# Crystals of three elements: density and mean nearest-neighbour distance

In this experiment the density and mean nearest-neighbour distance of 14 crystals of three elements were computed with LDA, and VASP was used for all runs. The table collects the results.

```
crystal                density (g/cm³)  mean nearest-neighbour distance (Å)
Pb3SeS2 (P-3m1)                  8.174                               2.9453
YInAg4 (F-43m)                   9.384                               2.8636
ScPtBi (half-Heusler)           11.367                               2.7721
HfInCu2 (Heusler)               11.451                               2.7053
Al2InSb3 (P3m1)                  4.868                               2.6730
Ga6Sb5As (P3m1)                  5.676                               2.5727
GaIn2As3 (P3m1)                  5.646                               2.5197
TiWSi2 (R-3m)                    7.785                               2.4847
ZrWS4 (P-6m2)                    5.896                               2.4663
Ga3AlAs4 (Cm)                    5.014                               2.4290
CsInF3 (Fm-3m)                   5.287                               2.3490
Co3PtSi4 (R3)                    8.897                               2.3274
Si6GeC5 (P3m1)                   3.484                               1.9178
Si2SnO6 (C222)                   3.134                               1.6444
```

The highest density in this set belongs to HfInCu2 (11.451 g/cm³) and the lowest to Si2SnO6 (3.134 g/cm³). As a rule, where the density is higher, the mean nearest-neighbour distance is larger too. Co3PtSi4 and Al2InSb3 go against this tendency: Co3PtSi4 has the higher density (8.897 g/cm³ against 4.868 g/cm³), yet its mean nearest-neighbour distance is smaller, 2.3274 Å against 2.6730 Å. LDA usually gives volumes slightly smaller than measured, and so densities slightly too high.